## Formation energy and volume per atom for a set of crystals of space group P6_3/m

The following values of the formation energy and volume per atom refer to 12 crystals of space group P6_3/m and were obtained from PET-OMAD-S calculations performed with UPET.

```
crystal,formation energy (eV/atom),volume per atom (Å³)
BaMo3Se3,-0.86,21.9
LaCl3,-2.01,27.3
TlMo3Te3,-0.25,25.1
Sn3N4,0.20,16.6
Si3Sb4,0.39,31.2
Sn3As4,0.17,31.3
RbMo3Te3,-0.46,27.3
InMo3Se3,-0.44,21.3
Nb3Te4,-0.48,25.3
Ge3N4,-0.20,12.4
Sn3P4,0.25,28.6
Si3P4,0.06,21.2
```

Comparing the volume per atom with the formation energy across the table reveals no evident trend. The volume per atom increases monotonically through the series Sn3N4 16.6 Å³, Sn3P4 28.6 Å³, Sn3As4 31.3 Å³, in which one element descends its group. Of all entries, the volume per atom is largest for Sn3As4 and smallest for Ge3N4, the values being 31.3 Å³ and 12.4 Å³ respectively.